Crystals of three elements and their calculated mean nearest-neighbour distance, formation energy and density

Calculations with SevenNet-l3i5 in SevenNet 0.13.0 provide the mean nearest-neighbour distance, formation energy and density of the 12 crystals of three elements compiled below. The column for mean atomic mass is derived from the formula and does not depend on the calculations.

| crystal | mean nearest-neighbour distance (Å) | formation energy (eV/atom) | density (g/cm³) | mean atomic mass (u) |
|---|---|---|---|---|
| CoNiRu2 (Pmmm) | 2.57 | 0.1629 | 10.8 | 80 |
| Hg4TeSe3 (Cmmm) | 2.92 | -0.0430 | 9.4 | 146 |
| Ni2HgSi (P4/mmm) | 2.48 | -0.2053 | 10.7 | 87 |
| MnNiSb (half-Heusler) | 2.55 | -0.2443 | 7.6 | 78 |
| TaSiGe (F222) | 2.60 | -0.3247 | 9.9 | 94 |
| Al2Co2Cu (I4/mmm) | 2.48 | -0.3395 | 6.3 | 47 |
| ZnIn2Te4 (I-4) | 2.74 | -0.3952 | 5.5 | 115 |
| Al3SbN2 (P3m1) | 2.05 | -0.6828 | 4.1 | 38 |
| Zn2In2O5 (P6_3/mmc) | 2.04 | -1.4436 | 6.0 | 49 |
| ScAsO4 (I4_1/amd) | 1.79 | -2.2259 | 4.2 | 31 |
| Mg3SiO5 (R3m) | 1.84 | -2.6147 | 3.0 | 20 |
| NbAlO4 (P2/c) | 1.91 | -2.7317 | 4.9 | 31 |

The formation energy of CoNiRu2, 0.1629 eV/atom, is the highest formation energy in the set. At the other end lies NbAlO4, with -2.7317 eV/atom. For the majority of entries, a higher density is accompanied by a higher formation energy. The tendency does not hold for NbAlO4 relative to Al3SbN2: with 4.9 g/cm³ against 4.1 g/cm³, NbAlO4 has the higher density, but its formation energy of -2.7317 eV/atom is lower than that of Al3SbN2, -0.6828 eV/atom. The 4 crystals that contain oxygen have a mean formation energy of -2.2540 eV/atom, the others one of -0.2590 eV/atom.